Gap between filled and empty levels and defect formation energy of point defects in crystals that contain selenium

For 12 point defects in crystals that contain selenium, gap between filled and empty levels and defect formation energy were computed using PBEsol in Quantum ESPRESSO, and the results are collected below.

```
crystal      crystal structure                                                                               defect  gap between filled and empty levels (eV)  defect formation energy (eV)
Sn2PbTe2Se                P3m1                                                         Pb vacancy, cell of 23 atoms                                     0.000                           1.2
CdHg3Se4                 P-42m  Hg vacancy (site 2 of 2), −0.5% biaxial strain in the (001) plane, cell of 31 atoms                                     0.000                           2.0
Pb3SeS2                  P-3m1                                  Pb vacancy (next to 3 S and 3 Se), cell of 23 atoms                                     0.000                           2.3
ZnH4SeN2                  P2_1                                                  Zn-on-Se antisite, cell of 32 atoms                                     0.000                           4.3
Pb5TeSe4                  R-3m                                    Se-on-Pb antisite (site 1 of 3), cell of 30 atoms                                     0.126                           2.0
Li3PSe2S2                   C2                                           Li vacancy (site 1 of 2), cell of 31 atoms                                     0.276                           3.0
HgSe                    P3_121                                                  Se-on-Hg antisite, cell of 24 atoms                                     0.312                           0.8
BaSe                 rock salt                                                     H interstitial, cell of 33 atoms                                     0.424                           1.5
BiSbSe3                      –                          Se vacancy (next to 3 Bi and 3 Sb), sheet, cell of 34 atoms                                     0.446                           1.8
Cd4Te2SeS                   Pm                                           Te vacancy (site 1 of 2), cell of 31 atoms                                     0.600                           1.8
ZnCd4Te4Se                 R3m                                           Te vacancy (site 3 of 4), cell of 29 atoms                                     0.609                           2.5
BaHg2Si2Se7                 Pc                                    Se-on-Si antisite (site 2 of 2), cell of 24 atoms                                     0.820                           2.0
```

The defect formation energy and the gap between filled and empty levels do not follow each other in any clear way here. Splitting the table, the 3 crystals that contain lead give a mean gap between filled and empty levels of 0.042 eV, and the remaining ones 0.387 eV. Neutral defects only. Atoms are exchanged with the pure elements in computing the energies.